For 11 sheets that contain gallium we list here the minimum direct gap, ionisation energy and electron affinity, which were obtained from calculations with HSE06@PBE, carried out in GPAW 26.7.0. The crystal structures used here had been relaxed beforehand with PBE+D3(BJ).

```
crystal                             form  minimum direct gap (eV)  ionisation energy (eV)  electron affinity (eV)
Ga3InSe2S2                      2 layers                      2.4                   6.110                   3.789
GaIn2Se2S                       2 layers                      1.8                   6.113                   4.376
GaIn3Se3S                   single layer                      2.5                   6.493                   4.115
Ga3SeS2                     single layer                      3.2                   6.562                   3.462
GaSe          parallel, Se over a hollow                      2.3                   5.859                   3.660
GaS         turned 180°, S over a hollow                      3.0                   6.455                   3.631
Ga2In2TeS3                      2 layers                      1.7                   5.817                   4.073
Li3AlGa2S6                      2 layers                      3.4                   7.495                   4.187
GaTe             turned 180°, Te over Ga                      1.9                   5.148                   3.843
Ga3Se2S                         2 layers                      2.4                   6.033                   3.617
LiGaCl4                     single layer                      4.7                   8.740                   4.169
```

Comparing the ionisation energy with the minimum direct gap, one finds that the two mostly rise together, a higher ionisation energy going with a larger minimum direct gap in most of the table. Compare GaIn2Se2S and GaSe. Although the ionisation energy of GaIn2Se2S is higher (6.113 eV against 5.859 eV), its minimum direct gap (1.8 eV) is smaller than the 2.3 eV of GaSe.

Among these crystals the minimum direct gap is largest for LiGaCl4, at 4.7 eV, and smallest for Ga2In2TeS3, at 1.7 eV. The 4 crystals that contain indium have a mean minimum direct gap of 2.1 eV, whereas the others average 3.0 eV.